Point defects in crystals that contain germanium: maximum shift of a host atom, outward shift of the neighbours and defect formation energy

We calculated the maximum shift of a host atom, outward shift of the neighbours and defect formation energy of 6 point defects in crystals that contain germanium with MACE-MPA-0, using MACE 0.3.16. The results are collected in the table.

| crystal | crystal structure | defect | max. shift of a host atom (Å) | mean outward shift of neighbours (Å) | defect formation energy (eV) |
|---|---|---|---|---|---|
| Si3Ge2SnN8 | Pm | N vacancy (site 6 of 8), cell of 27 atoms | 0.5 | 0.06 | 2.625 |
| Si2Ge | C2/m | Si vacancy (site 4 of 4), cell of 35 atoms | 0.4 | -0.20 | 2.636 |
| CoIrSiGe | P2_1 | Si vacancy, cell of 31 atoms | 0.3 | 0.01 | 1.355 |
| SiGe2SnO8 | P2 | Ge vacancy (site 2 of 2), cell of 23 atoms | 0.2 | 0.10 | 10.269 |
| SiGeO4 | Cmmm | Si vacancy, cell of 23 atoms | 0.2 | 0.12 | 13.439 |
| HfGeSn2O8 | Cmm2 | Hf-on-Sn antisite (site 2 of 2), cell of 24 atoms | 0.0 | 0.00 | -5.413 |

In most cases, the crystals with the larger outward shift of the neighbours also showed the higher defect formation energy. The trend did not hold for the Si vacancy in CoIrSiGe and the Si vacancy in Si2Ge: the Si vacancy in CoIrSiGe had the larger outward shift of the neighbours (0.01 Å, against -0.20 Å for the Si vacancy in Si2Ge), but its defect formation energy, 1.355 eV, was lower than that of the Si vacancy in Si2Ge, 2.636 eV. Taking only the 3 crystals that contain oxygen gave a mean outward shift of the neighbours of 0.07 Å. The other crystals averaged -0.04 Å.

Each defect was neutral, and atoms were exchanged with the pure elements in computing its energy.